## A table of point defects in crystals that contain vanadium and their defect formation energy and outward shift of the neighbours

Here we look at 9 point defects in crystals that contain vanadium. For each one, the table gives the defect formation energy and outward shift of the neighbours, calculated with PBE using the unnamed code.

```json
[
  {"crystal": "VWMoSi6", "crystal structure": "Fmm2", "defect": "W-on-Si antisite (next to 3 Mo, 5 Si, 1 V and 1 W), cell of 27 atoms", "defect formation energy (eV)": 2.8, "mean outward shift of neighbours (Å)": 0.03},
  {"crystal": "V2AlO4", "crystal structure": "I4_1/amd", "defect": "V vacancy, cell of 27 atoms", "defect formation energy (eV)": 1.4, "mean outward shift of neighbours (Å)": 0.10},
  {"crystal": "TiVW2O8", "crystal structure": "Immm", "defect": "Ti-on-W antisite, cell of 36 atoms", "defect formation energy (eV)": -3.0, "mean outward shift of neighbours (Å)": 0.01},
  {"crystal": "VSiC2", "crystal structure": "P3m1", "defect": "Si-on-C antisite (next to 4 V), cell of 32 atoms", "defect formation energy (eV)": 2.4, "mean outward shift of neighbours (Å)": 0.34},
  {"crystal": "TiVZn6", "crystal structure": "P4/mmm", "defect": "V-on-Zn antisite (next to 4 Ti and 8 Zn), cell of 32 atoms", "defect formation energy (eV)": 0.7, "mean outward shift of neighbours (Å)": -0.02},
  {"crystal": "V2Si3C5", "crystal structure": "P3m1", "defect": "C-on-Si antisite (site 3 of 3), cell of 40 atoms", "defect formation energy (eV)": 3.8, "mean outward shift of neighbours (Å)": -0.20},
  {"crystal": "Sr2ScVO6", "crystal structure": "I4/m", "defect": "O vacancy (6-fold site), cell of 29 atoms", "defect formation energy (eV)": 3.6, "mean outward shift of neighbours (Å)": 0.20},
  {"crystal": "NbVO4", "crystal structure": "Pmma", "defect": "O vacancy (next to 1 Nb and 2 V), cell of 23 atoms", "defect formation energy (eV)": 4.8, "mean outward shift of neighbours (Å)": 0.01},
  {"crystal": "TaNb2VC3", "crystal structure": "R3m", "defect": "Ta vacancy, cell of 27 atoms", "defect formation energy (eV)": 5.1, "mean outward shift of neighbours (Å)": 0.05}
]
```

The largest outward shift of the neighbours belongs to the Si-on-C antisite in VSiC2 (0.34 Å), and the smallest to the C-on-Si antisite in V2Si3C5 (−0.20 Å). The outward shift of the neighbours does not follow the defect formation energy in any clear way for these crystals. The defects are neutral. Their energies assume that atoms are exchanged with the pure elements.